SIESTA calculations with LDA gave the minimum direct gap and effective hole mass of the 9 crystals of four elements tabulated below. The structures used here are those relaxed with PBE+D3(BJ). Unlike the other columns, the mean atomic mass comes from the formula alone.

| crystal | structure | mean atomic mass (u) | minimum direct gap (eV) | hole mass (mₑ) |
|---|---|---|---|---|
| ScSb3Te3Se3 | Cm | 103 | 0.57 | 0.19 |
| WMoSe2S2 | P-6m2 | 84 | 1.28 | 0.76 |
| ZrHfSeS5 | Pm | 64 | 0.86 | 0.59 |
| TiHgBi2O6 | P4mm | 76 | 2.06 | 1.01 |
| NbSeSBr2 | P-1 | 73 | 1.30 | 2.15 |
| ZrHfGe2O8 | Pmm2 | 45 | 0.89 | 1.56 |
| Ti2BrN2Cl | Pmm2 | 40 | 0.51 | 0.26 |
| Mo3TeSe4S | Cm | 85 | 1.18 | 0.92 |
| HfSnSe3S | P3m1 | 94 | 0.90 | 0.56 |

- The largest effective hole mass belongs to NbSeSBr2 (2.15 mₑ), the smallest effective hole mass to ScSb3Te3Se3 (0.19 mₑ).
- As a rule, the effective hole mass is larger where the minimum direct gap is larger.
- WMoSe2S2 is an exception: its minimum direct gap is larger than that of ZrHfGe2O8 (1.28 eV against 0.89 eV), yet its effective hole mass is smaller (0.76 mₑ against 1.56 mₑ).
- The minimum direct gap of ZrHfGe2O8 (0.89 eV) nearly matches that of HfSnSe3S (0.90 eV), while the effective hole mass differs clearly, 1.56 mₑ against 0.56 mₑ.